**Density and band gap in crystals that contain indium, computed values**

Each row is one of 19 crystals that contain indium. The columns give the density and band gap. These are calculated values (r2SCAN, VASP).

| crystal | density (g/cm³) | band gap (eV) |
|---|---|---|
| YScIn2N4 (R-3m) | 6.783 | 2.37 |
| Zn2AlIn3O8 (R-3m) | 6.257 | 2.29 |
| Al2InSbP2 (Cm) | 3.932 | 1.36 |
| LiInSe2 (R-3m) | 5.378 | 1.29 |
| ScInN2 (P-3m1) | 6.460 | 1.11 |
| In2BN3 (P6_3mc) | 6.289 | 0.68 |
| AlGa2In3As6 (Cm) | 5.205 | 0.47 |
| MgIn2SnAs4 (I-4) | 4.981 | 0.44 |
| Al2In (Cmcm) | 4.649 | 0.00 |
| ScInGeO (R-3m) | 5.518 | 0.00 |
| In3Pd8Sn (P-6m2) | 10.861 | 0.00 |
| InCuAg4Sn2 (Pm) | 9.023 | 0.00 |
| GaIn3Sb3N (Amm2) | 5.896 | 0.00 |
| InAgPt6 (P4/mmm) | 18.121 | 0.00 |
| Al2Ga3InSb4As2 (C2) | 6.206 | 0.00 |
| GaIn5Sb3As3 (Cm) | 5.555 | 0.00 |
| In2CdSnO6 (P-6m2) | 6.673 | 0.00 |
| SrIn2Si2 (I4/mmm) | 5.069 | 0.00 |
| InBSbP (Pmm2) | 5.377 | 0.00 |

The density spans from 3.932 g/cm³ for Al2InSbP2 to 18.121 g/cm³ for InAgPt6. Knowing the density of a crystal in this table does not help you guess its band gap. For Zn2AlIn3O8 and Al2Ga3InSb4As2, the density is close: 6.257 g/cm³ versus 6.206 g/cm³. The band gap is not close: 2.29 eV versus 0.00 eV.